## Calculated formation energy and density of crystals that contain tantalum

In a series of Quantum ESPRESSO calculations with LDA, the formation energy and density were determined for 16 crystals that contain tantalum, and the table summarizes the outcome.

\begin{tabular}{lrrr}
\hline
crystal & structure & formation energy (eV/atom) & density (g/cm³) \\
\hline
KLi4TaO5 & P-1 & -2.6059 & 4.856 \\
Na4TaNb3O12 & Im-3m & -2.8375 & 5.137 \\
TiTaAl4 & Amm2 & -0.3587 & 6.117 \\
NaTaO3 & cubic perovskite & -2.9427 & 7.054 \\
TiTa2NbO8 & Cmm2 & -3.1302 & 7.916 \\
Ba2TaFeO6 & P4/mmm & -2.9283 & 7.937 \\
TaNbSi2 & P4/mmm & -0.1681 & 8.440 \\
TaBrN & P-3m1 & -0.7792 & 9.063 \\
TiTaC2 & P4/mmm & -0.8721 & 10.224 \\
TaP & WC type & -1.0408 & 11.626 \\
TaS & WC type & -0.9777 & 12.002 \\
Zr2HfTaNb4W4 & Pmm2 & -0.0164 & 12.664 \\
Ta3C2 & R3m & -0.6038 & 15.299 \\
TaW & Fd-3m & -0.0857 & 18.791 \\
TaAu2 & I4/mmm & -0.0348 & 19.188 \\
TaAu3 & P4/mmm & -0.1197 & 19.377 \\
\hline
\end{tabular}

The formation energy spans a range from -3.1302 eV/atom for TiTa2NbO8 up to -0.0164 eV/atom for Zr2HfTaNb4W4. As a rule, though not without exceptions, the crystals with a higher density are also those with a higher formation energy. One pair that departs from this trend is TaP and TiTaAl4. Although the density of TaP is higher (11.626 g/cm³ compared with 6.117 g/cm³), its formation energy of -1.0408 eV/atom is lower than the -0.3587 eV/atom found for TiTaAl4.